### Outward shift of the neighbours and maximum shift of a host atom of tin vacancies

The outward shift of the neighbours and maximum shift of a host atom of 15 tin vacancies were calculated with MACE-MPA-0+D3(BJ) in MACE, and the results are collected in the following table.

```
crystal    crystal structure                                      defect  mean outward shift of neighbours (Å)  max. shift of a host atom (Å)
SiSnC2                  P3m1  Sn vacancy (site 1 of 3), cell of 35 atoms                                  0.06                           0.18
ZnSnO3                   R32                Sn vacancy, cell of 39 atoms                                  0.16                           0.25
Zn2SnO4               spinel                Sn vacancy, cell of 27 atoms                                  0.17                           0.19
PtSnSe2S2               P2/m                Sn vacancy, cell of 23 atoms                                 -0.04                           0.43
SnSe2                      –         Sn vacancy, sheet, cell of 35 atoms                                 -0.27                           1.23
Si5SnC6                 P3m1                Sn vacancy, cell of 47 atoms                                 -0.16                           0.24
SiGeSn2O8                I-4  Sn vacancy (8-fold site), cell of 23 atoms                                  0.08                           0.25
SnS2               CdI2 type                Sn vacancy, cell of 26 atoms                                 -0.04                           0.07
SnPbO3                  Cmcm                Sn vacancy, cell of 29 atoms                                  0.27                           1.44
HfSnS4                  P3m1                Sn vacancy, cell of 23 atoms                                 -0.24                           1.16
Cd2SnO4               spinel                Sn vacancy, cell of 27 atoms                                  0.20                           0.20
GeSnO4                Pmn2_1                Sn vacancy, cell of 23 atoms                                  0.05                           0.21
HfPtSnSe6               P3m1                Sn vacancy, cell of 35 atoms                                 -0.15                           0.61
CdSnO3                   R32                Sn vacancy, cell of 29 atoms                                  0.20                           0.25
MgSn5O6                   Cm  Sn vacancy (site 5 of 5), cell of 35 atoms                                  0.29                           0.51
```

No clear connection between the maximum shift of a host atom and the outward shift of the neighbours can be read from these values. Of all the crystals in the table, the Sn vacancy in SnPbO3 has the largest maximum shift of a host atom, 1.44 Å, and the Sn vacancy in SnS2 the smallest, 0.07 Å.